**Band gap and volume per atom across a set of crystals of 5 elements**

We start from 12 crystals of 5 elements. For each of them the table gives the band gap and volume per atom, calculated at the r2SCAN level with VASP.

| crystal | band gap (eV) | volume per atom (Å³) |
|---|---|---|
| ZnCuAgSiSe4 (I-4) | 0.71 | 22.610 |
| Na2InH4O4F (P4/nmm) | 3.83 | 12.291 |
| Al2In4B2SbAs7 (Amm2) | 0.47 | 23.577 |
| Y2ScAl2InN6 (C2/m) | 1.48 | 11.820 |
| CsKHfH6O6 (R3) | 5.52 | 11.691 |
| Ba2NaLiPd2H6 (P-3m1) | 1.62 | 15.467 |
| CdHg3Te2SeS (Cm) | 0.00 | 31.472 |
| NaLaHfSnO6 (I-4) | 4.82 | 13.030 |
| BaSrZrTiO6 (P4_2/mmc) | 2.85 | 13.421 |
| LaY3Ta2Nb2O16 (C2) | 4.18 | 12.682 |
| Y2ScAlInN5 (Imm2) | 1.29 | 12.491 |
| Ge2Sn6Te2Se5S (Pm) | 0.96 | 28.504 |

The volume per atom ranges from 11.691 Å³ for CsKHfH6O6 to 31.472 Å³ for CdHg3Te2SeS. In most cases, the crystal with the larger band gap has the smaller volume per atom. A counterexample is found in NaLaHfSnO6 and Y2ScAl2InN6: 4.82 eV against 1.48 eV in band gap, so NaLaHfSnO6 has the larger band gap, but 13.030 Å³ against 11.820 Å³ in volume per atom, so its volume per atom is larger. Another case that goes against the trend involves BaSrZrTiO6 and Y2ScAlInN5. Although the band gap of BaSrZrTiO6 (2.85 eV) is larger than that of Y2ScAlInN5 (1.29 eV), the volume per atom of BaSrZrTiO6 (13.421 Å³) is larger than that of Y2ScAlInN5 (12.491 Å³). Averaged over the 3 crystals that contain selenium, the volume per atom is 27.529 Å³. For the remaining crystals the average is 14.052 Å³.

Not all of these crystals need be possible to make. The calculations do not settle that question, and some entries exist only on paper.